## Zinc vacancies, computed maximum shift of a host atom, maximum atomic spin moment, maximum gap near the Fermi level and outward shift of the neighbours

The table lists maximum shift of a host atom, maximum atomic spin moment, maximum gap near the Fermi level and outward shift of the neighbours for 12 zinc vacancies, calculated with r2SCAN in the unnamed plane-wave code.

| crystal | crystal structure | defect | max. shift of a host atom (Å) | max. spin moment of an atom (μB) | max. gap near the Fermi level (eV) | mean outward shift of neighbours (Å) |
|---|---|---|---|---|---|---|
| ZnCdO2 | Cm | Zn vacancy, +3% biaxial strain in the (10-10) plane, cell of 35 atoms | 0.60 | 0.291 | 0.4 | 0.487 |
| ZnN6 | C2 | Zn vacancy, cell of 27 atoms | 0.81 | 0.160 | 3.5 | 0.231 |
| KZnF3 | cubic perovskite | Zn vacancy, cell of 34 atoms | 0.23 | 0.122 | 5.3 | 0.207 |
| Zn2CdO3 | P6_3mc | Zn vacancy (site 1 of 2), cell of 47 atoms | 0.20 | 0.394 | 0.5 | 0.187 |
| Mg2ZnCdO4 | P3m1 | Zn vacancy, cell of 31 atoms | 0.20 | 0.471 | 1.3 | 0.184 |
| ZnF2 | P4_2/mnm | Zn vacancy, cell of 23 atoms | 0.22 | 0.181 | 4.8 | 0.167 |
| Zn2SnO4 | spinel | Zn vacancy, cell of 27 atoms | 0.25 | 0.177 | 1.0 | 0.165 |
| Zn3TeO6 | R3 | Zn vacancy (site 3 of 3), cell of 39 atoms | 0.16 | 0.147 | 2.0 | 0.147 |
| TiZnO3 | R-3 | Zn vacancy, cell of 39 atoms | 0.17 | 0.151 | 3.4 | 0.117 |
| Mg3ZnO4 | Cmmm | Zn vacancy, cell of 31 atoms | 0.12 | 0.217 | 4.3 | 0.112 |
| MgZnO2 | R-3m | Zn vacancy, cell of 31 atoms | 0.14 | 0.291 | 3.2 | 0.109 |
| Mg3Zn2O5 | R-3m | Zn vacancy, cell of 39 atoms | 0.10 | 0.214 | 3.7 | 0.084 |

Crystals with a larger outward shift of the neighbours mostly have a larger maximum shift of a host atom as well. The Zn vacancy in Zn2CdO3 and the Zn vacancy in Zn2SnO4 go against this tendency. The Zn vacancy in Zn2CdO3 has the larger outward shift of the neighbours (0.187 Å against 0.165 Å), yet its maximum shift of a host atom is smaller: 0.20 Å against 0.25 Å. The largest outward shift of the neighbours in the table belongs to the Zn vacancy in ZnCdO2 (0.487 Å), the smallest to the Zn vacancy in Mg3Zn2O5 (0.084 Å).